# Table of computed formation energy, mean nearest-neighbour distance and density for crystals of space group Pm

We compute the formation energy, mean nearest-neighbour distance and density of 18 crystals of space group Pm with SevenNet-0, using SevenNet, and collect the results in the table below. We derive the mean atomic mass from each formula, independently of the calculations.

```json
[
  {"crystal": "HfTi2GeO8", "formation energy (eV/atom)": -2.797, "mean nearest-neighbour distance (Å)": 1.85, "density (g/cm³)": 3.71, "mean atomic mass (u)": 39.57},
  {"crystal": "ScAl2GaO6", "formation energy (eV/atom)": -2.815, "mean nearest-neighbour distance (Å)": 1.87, "density (g/cm³)": 4.08, "mean atomic mass (u)": 26.46},
  {"crystal": "Zn2CdCuO4", "formation energy (eV/atom)": -1.057, "mean nearest-neighbour distance (Å)": 2.01, "density (g/cm³)": 5.79, "mean atomic mass (u)": 46.34},
  {"crystal": "MgZn6CdO8", "formation energy (eV/atom)": -1.552, "mean nearest-neighbour distance (Å)": 2.01, "density (g/cm³)": 5.28, "mean atomic mass (u)": 41.06},
  {"crystal": "AlGa3In4N8", "formation energy (eV/atom)": -0.278, "mean nearest-neighbour distance (Å)": 2.01, "density (g/cm³)": 6.13, "mean atomic mass (u)": 50.47},
  {"crystal": "La2Y2N3F3", "formation energy (eV/atom)": -2.474, "mean nearest-neighbour distance (Å)": 2.33, "density (g/cm³)": 5.30, "mean atomic mass (u)": 55.46},
  {"crystal": "Co3PdSi2Ge2", "formation energy (eV/atom)": -0.420, "mean nearest-neighbour distance (Å)": 2.34, "density (g/cm³)": 7.59, "mean atomic mass (u)": 60.58},
  {"crystal": "VNiSiGe", "formation energy (eV/atom)": -0.336, "mean nearest-neighbour distance (Å)": 2.39, "density (g/cm³)": 6.28, "mean atomic mass (u)": 52.59},
  {"crystal": "Al3GaAs2P2", "formation energy (eV/atom)": -0.525, "mean nearest-neighbour distance (Å)": 2.40, "density (g/cm³)": 3.39, "mean atomic mass (u)": 45.31},
  {"crystal": "Pt2Ir2Si3Ge", "formation energy (eV/atom)": -0.661, "mean nearest-neighbour distance (Å)": 2.41, "density (g/cm³)": 12.40, "mean atomic mass (u)": 116.44},
  {"crystal": "Ti3Co2NiSiGe2", "formation energy (eV/atom)": -0.732, "mean nearest-neighbour distance (Å)": 2.42, "density (g/cm³)": 6.70, "mean atomic mass (u)": 54.83},
  {"crystal": "Pt8Si7Ge", "formation energy (eV/atom)": -0.656, "mean nearest-neighbour distance (Å)": 2.43, "density (g/cm³)": 12.10, "mean atomic mass (u)": 114.37},
  {"crystal": "BaSr2PbHF7", "formation energy (eV/atom)": -3.115, "mean nearest-neighbour distance (Å)": 2.46, "density (g/cm³)": 5.03, "mean atomic mass (u)": 54.48},
  {"crystal": "Zr3NiSi4", "formation energy (eV/atom)": -0.710, "mean nearest-neighbour distance (Å)": 2.48, "density (g/cm³)": 5.45, "mean atomic mass (u)": 55.59},
  {"crystal": "HfTiSiGe", "formation energy (eV/atom)": -0.723, "mean nearest-neighbour distance (Å)": 2.58, "density (g/cm³)": 8.13, "mean atomic mass (u)": 81.77},
  {"crystal": "Zn3Pt3Sn2", "formation energy (eV/atom)": -0.438, "mean nearest-neighbour distance (Å)": 2.60, "density (g/cm³)": 11.14, "mean atomic mass (u)": 127.35},
  {"crystal": "Fe2CoNiPt3Rh", "formation energy (eV/atom)": -0.102, "mean nearest-neighbour distance (Å)": 2.60, "density (g/cm³)": 14.23, "mean atomic mass (u)": 114.68},
  {"crystal": "GaInSbAs", "formation energy (eV/atom)": -0.184, "mean nearest-neighbour distance (Å)": 2.62, "density (g/cm³)": 5.30, "mean atomic mass (u)": 95.31}
]
```

The mean nearest-neighbour distance ranges from 1.85 Å for HfTi2GeO8 to 2.62 Å for GaInSbAs. The mean nearest-neighbour distance and the mean atomic mass follow a common trend: where the mean nearest-neighbour distance is larger, the mean atomic mass is usually higher too.

BaSr2PbHF7 and Co3PdSi2Ge2 illustrate a departure: the mean nearest-neighbour distance is 2.46 Å for BaSr2PbHF7 and 2.34 Å for Co3PdSi2Ge2, but the mean atomic mass of BaSr2PbHF7 (54.48 u) is lower than that of Co3PdSi2Ge2 (60.58 u). We find a further counterexample in Zr3NiSi4 and Pt2Ir2Si3Ge. With 2.48 Å, Zr3NiSi4 has the larger mean nearest-neighbour distance, while Pt2Ir2Si3Ge reaches 2.41 Å. The mean atomic mass of Zr3NiSi4, however, is lower, at 55.59 u compared with 116.44 u for Pt2Ir2Si3Ge. Pt8Si7Ge and BaSr2PbHF7 show that a similar mean nearest-neighbour distance (2.43 Å, 2.46 Å) does not imply a similar mean atomic mass (114.37 u, 54.48 u).